# Values of effective electron mass and volume per atom calculated for crystals of space group Cm

Calculations with optPBE-vdW, carried out in VASP, provided the effective electron mass and volume per atom of the 8 crystals of space group Cm given in the table.

```json
[
  {"crystal": "Al3SbAsP", "electron mass (mₑ)": 0.4, "volume per atom (Å³)": 24.8},
  {"crystal": "Si2Te3S", "electron mass (mₑ)": 0.6, "volume per atom (Å³)": 34.7},
  {"crystal": "Mg4BeCdTe6", "electron mass (mₑ)": 0.2, "volume per atom (Å³)": 32.7},
  {"crystal": "Si2TeS3", "electron mass (mₑ)": 1.0, "volume per atom (Å³)": 29.2},
  {"crystal": "GaIn3Te2S4", "electron mass (mₑ)": 0.2, "volume per atom (Å³)": 31.2},
  {"crystal": "Ga3InTe2S4", "electron mass (mₑ)": 0.2, "volume per atom (Å³)": 28.2},
  {"crystal": "Mg3Be2CdTe6", "electron mass (mₑ)": 0.2, "volume per atom (Å³)": 30.6},
  {"crystal": "B3SbAsP", "electron mass (mₑ)": 0.3, "volume per atom (Å³)": 14.7}
]
```

With 34.7 Å³, Si2Te3S has the largest volume per atom of all crystals in the table, whereas the volume per atom of B3SbAsP is smallest, at 14.7 Å³. For the crystals in the table, the volume per atom gives no clear indication of the effective electron mass.